### Table of density and volume per atom for crystals that contain iridium

We calculated the density and volume per atom of 7 crystals that contain iridium with MS1 in VASP. The results are collected in the table below. Unlike the other columns, the mean atomic mass is fixed by the formula and needs no calculation.

| crystal | structure | density (g/cm³) | volume per atom (Å³) | mean atomic mass (u) |
|---|---|---|---|---|
| SrGa2Ir3 | P6/mmm | 12.73 | 17.473 | 133.95 |
| IrMo | Pmma | 16.49 | 14.513 | 144.09 |
| Ir3Ge | I4/mcm | 19.37 | 13.915 | 162.32 |
| Al2PtIr | Heusler | 13.26 | 13.819 | 110.32 |
| Al2RhIr | Heusler | 10.93 | 13.257 | 87.27 |
| Al2CuIr | Heusler | 9.70 | 13.249 | 77.43 |
| Al2CoIr | Heusler | 10.16 | 12.464 | 76.28 |

Crystals with a higher density mostly have a higher mean atomic mass as well. This is a tendency, not a strict rule. Compare Al2PtIr and SrGa2Ir3. Al2PtIr has the higher density, 13.26 g/cm³ against 12.73 g/cm³. Its mean atomic mass, however, is lower: 110.32 u against 133.95 u.

Why is SrGa2Ir3 less dense than Al2PtIr? Its atoms take up more room, with a volume per atom of 17.473 Å³ compared with 13.819 Å³. Since density is the mean atomic mass divided by the volume per atom, this outweighs the heavier atoms of SrGa2Ir3. Among these crystals, the density ranges from 9.70 g/cm³ for Al2CuIr to 19.37 g/cm³ for Ir3Ge. Split the table in two groups. The 4 crystals that contain aluminium have a mean density of 11.01 g/cm³, and all others have a mean of 16.20 g/cm³.